The table below lists the mean nearest-neighbour distance, formation energy and density of 7 crystals that contain platinum, all calculated with MACE-MPA-0 in MACE 0.3.16.

| crystal | structure | mean nearest-neighbour distance (Å) | formation energy (eV/atom) | density (g/cm³) |
|---|---|---|---|---|
| Ca2TiPtO6 | I4/m | 2.0585 | −2.47 | 5.89 |
| CoNi6PtSi8 | Pm | 2.2969 | −0.53 | 6.94 |
| PdPtSiGe | Pm | 2.4833 | −0.54 | 10.58 |
| Ni4Pt | C2/m | 2.4966 | −0.03 | 11.89 |
| NiPt | WC type | 2.6468 | −0.01 | 15.47 |
| Cs2PtCl6 | Fm-3m | 2.6763 | −1.40 | 3.66 |
| Cs2Pt3Se4 | Fmmm | 2.7744 | −0.74 | 6.88 |

The largest mean nearest-neighbour distance in the table belongs to Cs2Pt3Se4 (2.7744 Å), and the smallest to Ca2TiPtO6 (2.0585 Å). In this table there is no clear relation between formation energy and mean nearest-neighbour distance.